The following values of the mean nearest-neighbour distance and lattice parameter c refer to 6 crystals of space group C2/m that contain oxygen and were obtained from MS1 calculations performed with VASP.

```
crystal     mean nearest-neighbour distance (Å)   c (Å)
In2O3                                    2.0991  6.8941
Sr6Si2SO                                 2.7379  7.4838
AlGa2Ag3O6                               1.9845  6.4130
Sc2Ge2O7                                 1.8085  4.9231
GdGa3O6                                  1.9016  7.0492
Mg2VO3                                   2.0937  7.4552
```

Of all entries, the lattice parameter c is largest for Sr6Si2SO and smallest for Sc2Ge2O7, the values being 7.4838 Å and 4.9231 Å respectively. In general, a larger mean nearest-neighbour distance goes together with a larger lattice parameter c in this set, although the relation is not strict. One departure from this pattern concerns In2O3 and GdGa3O6. The mean nearest-neighbour distance of In2O3 is larger (2.0991 Å against 1.9016 Å), while its lattice parameter c is smaller (6.8941 Å against 7.0492 Å).